The transverse speed of sound, formation energy and Young's modulus of crystals that contain selenium

The table collects calculated transverse speed of sound, formation energy and Young's modulus for 7 crystals that contain selenium. The method was SevenNet-0, and the program SevenNet 0.13.0.

```
crystal,structure,transverse speed of sound (km/s),formation energy (eV/atom),Young's modulus (GPa)
Li2Ga2SeS3,C2,2.377,-0.997,46.40
AlCuSe2,Pmn2_1,2.107,-0.578,54.71
ZnCd2HgSe4,P3m1,1.507,-0.529,36.37
Zn6Te5Se,C2/m,1.638,-0.242,47.92
CuAgHgSnSe4,Aem2,1.141,-0.228,22.37
Cs4GaB3Se12,P1,0.911,-0.647,9.04
Pb6SeS5,P2/m,1.729,-0.547,57.77
```

The highest transverse speed of sound in the table belongs to Li2Ga2SeS3, at 2.377 km/s, and the lowest to Cs4GaB3Se12, at 0.911 km/s. By and large, transverse speed of sound and Young's modulus rise together in this table, with a higher transverse speed of sound usually meaning a higher Young's modulus. Not every pair fits, however. For Li2Ga2SeS3 and Pb6SeS5 the transverse speed of sound is 2.377 km/s and 1.729 km/s, and the Young's modulus is 46.40 GPa and 57.77 GPa, so the higher transverse speed of sound here goes with the lower Young's modulus.